## Computed densities across crystals that contain boron

Listed are 10 crystals that contain boron together with their densities. The numbers come from calculations with PBE, run in the unnamed code. Unlike the other columns, the mean atomic mass comes from the formula alone and needs no calculation.

```
crystal   structure  density (g/cm³)  mean atomic mass (u)
MgB4C          Cmmm              2.3                  13.3
CaB6            P-1              1.9                  15.0
Si2B3          Pmmm              1.9                  17.7
Mg3B     Cu3Au type              2.1                  20.9
Ca2B           R-3m              1.7                  30.3
BAs            Cmm2              5.1                  42.9
Al2BAs2        P4mm              4.1                  42.9
Cr3RhB        Pm-3m              7.7                  53.9
SrPd2B3        Pma2              7.3                  55.5
GdB       rock salt              7.0                  84.0
```

The density spans a range from 1.7 g/cm³ for Ca2B up to 7.7 g/cm³ for Cr3RhB, which mark the lowest and highest values in the set. The mean atomic mass mostly follows the density. Crystals whose density is higher generally show a higher mean atomic mass. The trend does not hold for MgB4C compared with Ca2B. Although MgB4C has the higher density, 2.3 g/cm³ against 1.7 g/cm³, its mean atomic mass of 13.3 u is lower than the 30.3 u of Ca2B. Although the atoms of Ca2B are heavier than those of MgB4C, each takes more room (29.4 Å³ against 9.7 Å³). As density is mean atomic mass divided by volume per atom, this makes Ca2B the less dense one. The densities here are probably a bit low, since PBE usually gives slightly larger volumes than measured.